## Computed band gap and maximum zone-centre phonon frequency without LO shift for crystals of space group I-42d

The table below lists the band gap and maximum zone-centre phonon frequency without LO shift of 11 crystals of space group I-42d, which I calculated with PBE in GPAW.

```
crystal,band gap (eV),"max. phonon at Γ, no LO shift (cm⁻¹)"
InCuTe2,0.000,162
InAgSe2,0.000,193
GaAgTe2,0.198,194
ZnSnAs2,0.000,226
SnSe2,1.301,231
GaCuSe2,0.000,235
MgHfAs2,1.211,237
ZnGeAs2,0.000,259
LiAlTe2,2.457,329
GeS2,2.557,391
SiS2,3.244,530
```

There is a general tendency for the band gap to be larger when the maximum zone-centre phonon frequency without LO shift is higher. For GaCuSe2 and GaAgTe2, the trend is reversed: GaCuSe2 has the higher maximum zone-centre phonon frequency without LO shift of the two (235 cm⁻¹ and 194 cm⁻¹), but the band gap of GaCuSe2 (0.000 eV) is smaller than that of GaAgTe2 (0.198 eV). A similar maximum zone-centre phonon frequency without LO shift does not imply a similar band gap, as SnSe2 and GaCuSe2 show: their maximum zone-centre phonon frequencies without LO shift are 231 cm⁻¹ and 235 cm⁻¹, their band gaps 1.301 eV and 0.000 eV.